### Density and volume per atom for a set of crystals that contain vanadium: calculated values

The table below lists the density and volume per atom of 17 crystals that contain vanadium, calculated with PBE in VASP. The column for mean atomic mass is computed from the formula of each crystal and is independent of the method used.

| crystal | structure | mean atomic mass (u) | density (g/cm³) | volume per atom (Å³) |
|---|---|---|---|---|
| VPt3Si | Pm-3m | 132.85 | 12.06 | 18.3 |
| NbVTe4 | Cmmm | 109.04 | 6.79 | 26.7 |
| VAuSe3 | cubic perovskite | 96.97 | 6.28 | 25.6 |
| VCd2 | fluorite | 91.92 | 6.28 | 24.3 |
| HfV2N3 | P4mm | 53.73 | 7.63 | 11.7 |
| CaV2 | fluorite | 47.32 | 2.72 | 28.9 |
| V2MoS6 | P-31m | 43.35 | 3.57 | 20.2 |
| V3MoS8 | P-6m2 | 42.10 | 3.52 | 19.9 |
| VCuSi3 | cubic perovskite | 39.75 | 3.86 | 17.1 |
| NaV | rock salt | 36.97 | 2.28 | 26.9 |
| MgVS3 | cubic perovskite | 34.29 | 2.93 | 19.4 |
| V3H2 | P-3m1 | 30.97 | 5.75 | 8.9 |
| V2AlN3 | R32 | 28.48 | 5.36 | 8.8 |
| VH | P4/nmm | 25.98 | 5.47 | 7.9 |
| VAl2N3 | P-3m1 | 24.49 | 4.77 | 8.5 |
| VAl3N4 | Cmmm | 23.49 | 4.50 | 8.7 |
| Li3V | Cu3Au type | 17.94 | 1.74 | 17.2 |

The largest volume per atom in the table belongs to CaV2 (28.9 Å³), the smallest to VH (7.9 Å³). A higher mean atomic mass mostly goes together with a larger volume per atom in this table. The tendency does not hold for VPt3Si and NaV: with 132.85 u the mean atomic mass of VPt3Si is higher than the 36.97 u of NaV, while the volume per atom of VPt3Si, 18.3 Å³, is smaller than that of NaV, 26.9 Å³. Another exception is found for HfV2N3 and MgVS3. Although HfV2N3 has the higher mean atomic mass, at 53.73 u against 34.29 u, its volume per atom of 11.7 Å³ is smaller than the 19.4 Å³ obtained for MgVS3. For the 3 crystals that contain aluminium, the volume per atom averages 8.7 Å³. The corresponding figure for the other crystals is 19.5 Å³.